**Sheets that contain sulfur and their electron affinity, ionisation energy and band gap**

The table we put together listed the electron affinity, ionisation energy and band gap of 6 sheets that contain sulfur, all calculated with LDA in SIESTA. All the crystal structures had been relaxed beforehand with rVV10, and those were the structures the calculations used.

```
crystal           form  electron affinity (eV)  ionisation energy (eV)  band gap (eV)
SnS2          2 layers                   5.595                   6.829            1.2
Sb4Se3S3  single layer                   4.736                   5.468            0.7
Bi4Se3S3  single layer                   4.672                   5.652            1.0
MoS2          3 layers                   4.638                   5.640            1.0
Ge2SeS    single layer                   3.619                   5.024            1.4
In2SiS3   single layer                   2.884                   5.147            2.3
```

Looking down the ionisation energy column, SnS2 came out on top with 6.829 eV, while Ge2SeS was at the other end with 5.024 eV. We saw electron affinity follow ionisation energy in the main, so that a higher ionisation energy usually went with a larger electron affinity. Take Bi4Se3S3 and Sb4Se3S3. Bi4Se3S3 had a higher ionisation energy (5.652 eV vs. 5.468 eV) but a smaller electron affinity (4.672 eV vs. 4.736 eV), which went against the trend.